Band gap, electron affinity and ionisation energy for a set of films with (001) faces

For 13 films with (001) faces, the band gap, electron affinity and ionisation energy given here were calculated with HSE06@PBE, using GPAW. The crystal structures had been relaxed with PBE before these calculations were performed.

\begin{tabular}{lrrrrr}
\hline
crystal & crystal structure & film & band gap (eV) & electron affinity (eV) & ionisation energy (eV) \\
\hline
PbF2(001) & Pnma & 11.7 Å & 5.7 & 1.96 & 7.6 \\
ZrHfO4(001) & P2\_1/c & 10.8 Å & 5.3 & 2.42 & 7.7 \\
KI(001) & rock salt & 18.0 Å & 4.8 & 1.62 & 6.4 \\
MgTa2O6(001) & P4\_2/mnm & 18.5 Å & 4.7 & 4.08 & 8.8 \\
MgS(001) & rock salt & 13.1 Å & 3.8 & 2.42 & 6.2 \\
AgCl(001) & rock salt & 16.9 Å & 2.5 & 4.21 & 6.7 \\
BiSeCl(001) & Pnma & 15.6 Å & 2.3 & 4.17 & 6.5 \\
BaAg2SnS4(001) & I222 & 8.3 Å & 2.3 & 3.74 & 6.0 \\
AgBr(001) & rock salt & 11.7 Å & 2.2 & 4.30 & 6.5 \\
ZnP2(001) & P2\_1/c & 3.7 Å & 1.5 & 4.30 & 5.7 \\
PbTe(001) & rock salt & 9.8 Å & 1.2 & 3.59 & 4.8 \\
PbSe(001) & rock salt & 9.3 Å & 1.2 & 3.59 & 4.8 \\
SnSe2(001) & Fd-3m & 11.1 Å & 0.9 & 5.28 & 6.2 \\
\hline
\end{tabular}

The largest band gap in the table belongs to PbF2(001) (5.7 eV), the smallest to SnSe2(001) (0.9 eV). The band gap and the ionisation energy tend to increase together: where the band gap is larger, the ionisation energy is mostly higher too. The tendency does not hold for KI(001) and AgCl(001). With a band gap of 4.8 eV, KI(001) exceeds AgCl(001) (2.5 eV) in this respect, but its ionisation energy of 6.4 eV is lower than that of AgCl(001), which is 6.7 eV. The same departure is seen for MgS(001) relative to AgBr(001): with 3.8 eV against 2.2 eV, MgS(001) has the larger band gap, and yet its ionisation energy (6.2 eV) is lower than that of AgBr(001) (6.5 eV). Averaged over the 3 crystals that contain selenium, the band gap is 1.5 eV. For the others it is 3.4 eV.